**Crystals of three elements: minimum direct gap and effective electron mass**

Below are the minimum direct gap and effective electron mass of 14 crystals of three elements. All values were calculated with r2SCAN, using Quantum ESPRESSO 7.5. The geometries come from an earlier relaxation with PBE.

| crystal | structure | minimum direct gap (eV) | electron mass (mₑ) |
|---|---|---|---|
| KIO3 | R3m | 2.9 | 0.46 |
| LaClO | P4/nmm | 5.0 | 0.56 |
| LiHO | Pmc2_1 | 5.1 | 0.54 |
| Zr3HfS8 | P-4m2 | 1.2 | 0.23 |
| Rb3BrCl2 | P-6m2 | 4.7 | 0.42 |
| SrReH9 | P6_3/mmc | 4.1 | 1.38 |
| Cs3BrCl2 | P-6m2 | 4.8 | 0.42 |
| CsAu3O2 | P-3m1 | 2.3 | 1.33 |
| AgAu3S2 | C2/m | 0.7 | 0.29 |
| ScCuS2 | P3m1 | 1.9 | 0.82 |
| TaNb3N4 | Pmm2 | 0.8 | 0.49 |
| ZrSiO4 | P-6m2 | 5.4 | 0.67 |
| Rb2PdCl6 | Fm-3m | 1.5 | 0.87 |
| NbAlO4 | I4_1/a | 3.5 | 1.91 |

In the table, NbAlO4 has the largest effective electron mass, at 1.91 mₑ, and Zr3HfS8 has the smallest effective electron mass, at 0.23 mₑ. No clear connection between the minimum direct gap and the effective electron mass can be seen here.